Each of the 6 crystals that contain gallium in the table has its elastic constant C33 and Young's modulus listed, as calculated with PET-MAD-S 1.6 in UPET 0.3.1.

| crystal | C33 (GPa) | Young's modulus (GPa) |
|---|---|---|
| Ga7As6P (R3) | 135 | 102.0 |
| Ga4BSb3As2 (R3m) | 139 | 98.0 |
| MgGa2As2 (R-3m) | 118 | 90.8 |
| Ga3InSb4 (P3m1) | 101 | 67.8 |
| Al2GaBi3 (P3m1) | 87 | 61.0 |
| NaGaS2 (I-42d) | 31 | 28.9 |

Crystals with a higher elastic constant C33 mostly have a higher Young's modulus as well. The tendency does not hold for Ga4BSb3As2 and Ga7As6P. The elastic constant C33 of Ga4BSb3As2 is higher, at 139 GPa against 135 GPa, but its Young's modulus is lower: 98.0 GPa against 102.0 GPa. The 3 crystals that contain arsenic have a mean elastic constant C33 of 131 GPa. The others average 73 GPa. No crystal here exceeds the elastic constant C33 of Ga4BSb3As2, which is 139 GPa, and none falls below that of NaGaS2, which is 31 GPa.